Each row of the table below is one of 13 crystals of space group R-3m. The columns give the Fermi velocity and net spin moment per atom, which we calculated with WC in FLEUR MaX-R8.1. We did not relax the structures in this step. They had already been relaxed with PBEsol.

| crystal | mean Fermi velocity (×10⁵ m/s) | net moment per atom (μB) |
|---|---|---|
| FeNi | 3.5 | 1.55 |
| CrFe3 | 3.1 | 1.35 |
| MnCoS2 | 3.2 | 1.11 |
| CoPd | 3.5 | 1.09 |
| CoNi3 | 3.0 | 0.86 |
| CoRu | 4.0 | 0.42 |
| AlCoCu2 | 3.7 | 0.41 |
| CoCu3 | 4.2 | 0.37 |
| NiAgPt2 | 3.3 | 0.26 |
| FeAgO2 | 1.2 | 0.26 |
| CoW | 4.2 | 0.20 |
| Al3Co | 5.1 | 0.12 |
| Mn2TeS | 2.3 | 0.00 |

We looked for a trend between the net spin moment per atom and the Fermi velocity and did not find one in this table.